The table lists 10 crystals of space group R32 with their band gaps, calculated with vdW-DF-C09 in SIESTA. The calculations used structures previously relaxed with PBE. The mean atomic mass is not a calculated result. It follows from the formula.

```
crystal,band gap (eV),mean atomic mass (u)
BaSc2SnO6,1.117,44.2
Ti2SnPbO6,1.153,51.8
LaSc2BO6,3.277,33.6
LaAl2BO6,2.764,30.0
BaSc2TiO6,2.067,37.1
LaIn2BO6,0.438,47.5
LaYSc2O6,3.926,41.4
Ti2NbPbO6,0.000,49.2
LaLu2YO6,3.385,67.4
BaSc2HfO6,2.776,50.2
```

No clear relation between the mean atomic mass and the band gap is seen in this table. The 3 crystals that contain titanium have a mean band gap of 1.073 eV, the others one of 2.526 eV. LaYSc2O6 has the largest band gap (3.926 eV) and Ti2NbPbO6 the smallest band gap (0.000 eV).